This table holds shortest interatomic distance and volume per atom for 8 crystals of the CsCl type. The values come from r2SCAN calculations run in the unnamed code. Mean atomic masses are listed for reference. They follow from the formula alone.

| crystal | mean atomic mass (u) | shortest distance (Å) | volume per atom (Å³) |
|---|---|---|---|
| TlI | 165.6 | 3.68 | 38.25 |
| TiSb | 84.8 | 2.95 | 19.74 |
| AgCl | 71.7 | 2.94 | 19.56 |
| TiAs | 61.4 | 2.76 | 16.14 |
| TiP | 39.4 | 2.66 | 14.48 |
| AsN | 44.5 | 2.45 | 11.32 |
| AlCo | 43.0 | 2.45 | 11.26 |
| LiF | 13.0 | 2.18 | 7.97 |

There is a tendency for the volume per atom to be larger in crystals whose shortest interatomic distance is larger.